The following table gives the minimum optical phonon frequency and formation energy for 9 crystals of two elements. These values come from PET-MAD-S 1.6 calculations carried out in UPET 0.3.1.

```
crystal    structure  min. optical phonon at Γ (cm⁻¹)  formation energy (eV/atom)
Mg3As2         P-3m1                            115.3                       −0.76
Ta3C2       P6_3/mmc                            −75.7                       −0.44
ZrZn3          Fm-3m                            141.8                       −0.22
TaBe2    cubic Laves                            151.8                       −0.22
Ta2Mo5        I4/mmm                             72.0                       −0.13
NbMo3         P4/mmm                            135.1                       −0.06
OsSb2           Pnnm                             94.6                       −0.05
TaW3            Cmmm                             87.3                       −0.04
Al2Ga      CdI2 type                             73.0                        0.05
```

No systematic trend connects the formation energy with the minimum optical phonon frequency in the table. Values of the formation energy lie between −0.76 eV/atom, for Mg3As2, and 0.05 eV/atom, for Al2Ga. In the table, imaginary phonon frequencies are listed as negative values. Their presence shows that the structure is unstable in the given form.